### Selected crystals that contain aluminium and their calculated estimated Vickers hardness, mean nearest-neighbour distance, bulk modulus and band gap

The table below lists the estimated Vickers hardness, mean nearest-neighbour distance, bulk modulus and band gap of 6 crystals that contain aluminium. All values were calculated with revPBE+D3(BJ) in CP2K 2026.2.

| crystal | structure | estimated Vickers hardness (GPa) | mean nearest-neighbour distance (Å) | bulk modulus (GPa) | band gap (eV) |
|---|---|---|---|---|---|
| Al2AsP | R3m | 6.97 | 2.3642 | 84.39 | 1.408 |
| Al3As2P | P3m1 | 6.81 | 2.3852 | 81.85 | 1.456 |
| AlIn2As3 | P3m1 | 4.51 | 2.5288 | 62.47 | 0.310 |
| AlSb | wurtzite | 4.59 | 2.6421 | 58.00 | 1.139 |
| InAlSb2 | P-4m2 | 3.73 | 2.6974 | 50.15 | 0.689 |
| AlIn2Sb3 | P3m1 | 3.45 | 2.7280 | 47.69 | 0.276 |

The highest estimated Vickers hardness in the table belongs to Al2AsP, with 6.97 GPa. The lowest estimated Vickers hardness is that of AlIn2Sb3, with 3.45 GPa. The table shows a tendency for the mean nearest-neighbour distance to decrease as the estimated Vickers hardness increases, such that crystals with a higher estimated Vickers hardness mostly have a smaller mean nearest-neighbour distance. A counterexample is provided by AlSb and AlIn2As3. With an estimated Vickers hardness of 4.59 GPa, AlSb exceeds the 4.51 GPa of AlIn2As3 in this respect, yet its mean nearest-neighbour distance is larger: 2.6421 Å, as opposed to 2.5288 Å for AlIn2As3. A comparison of averages gives a mean estimated Vickers hardness of 3.90 GPa for the 3 crystals that contain indium, against 6.12 GPa for all other entries. It is well established that revPBE+D3(BJ) usually underestimates band gaps relative to measurement.